### Worked example: maximum zone-centre phonon frequency without LO shift, volume per atom and density of crystals that contain scandium

This exercise uses 10 crystals that contain scandium. Their maximum zone-centre phonon frequency without LO shift, volume per atom and density come from calculations with r2SCAN in the unnamed code.

| crystal | structure | max. phonon at Γ, no LO shift (cm⁻¹) | volume per atom (Å³) | density (g/cm³) |
|---|---|---|---|---|
| ScAuSn | half-Heusler | 207 | 22.5 | 8.9 |
| NaLiSc2Te4 | P4/mmm | 257 | 26.5 | 4.9 |
| LaScIn2O6 | P-6m2 | 606 | 14.7 | 5.8 |
| Y2ScGaN4 | R-3m | 620 | 12.5 | 5.8 |
| Y2Sc3AlN6 | C2/m | 642 | 12.0 | 4.9 |
| Sc2GaN3 | P-3m1 | 667 | 10.7 | 5.2 |
| ScAlGa2O6 | R3 | 700 | 9.8 | 5.2 |
| ScGaCu2O4 | P-3m1 | 753 | 11.8 | 5.4 |
| ScAl2GaO6 | P-3m1 | 771 | 9.9 | 4.4 |
| ScAlCu2O4 | P-3m1 | 771 | 11.3 | 4.8 |

Crystals with a larger volume per atom mostly have a lower maximum zone-centre phonon frequency without LO shift. Not every pair follows the trend. Take ScAlCu2O4 and ScAlGa2O6, with a volume per atom of 11.3 Å³ and 9.8 Å³. The maximum zone-centre phonon frequency without LO shift values are 771 cm⁻¹ and 700 cm⁻¹. So the maximum zone-centre phonon frequency without LO shift of ScAlCu2O4 is higher, against the trend. The tendency fails for ScGaCu2O4 and Sc2GaN3 too. For ScGaCu2O4, the volume per atom is 11.8 Å³. For Sc2GaN3, it is 10.7 Å³. So ScGaCu2O4 has the larger volume per atom. But the maximum zone-centre phonon frequency without LO shift of ScGaCu2O4 is 753 cm⁻¹, and that of Sc2GaN3 is 667 cm⁻¹. The maximum zone-centre phonon frequency without LO shift of ScGaCu2O4 is therefore higher. On average, the volume per atom is 10.9 Å³ for the crystals that contain gallium, of which there are 5. It is 17.4 Å³ for the rest. NaLiSc2Te4 has the largest volume per atom in the table, 26.5 Å³. The smallest volume per atom belongs to ScAlGa2O6, with 9.8 Å³.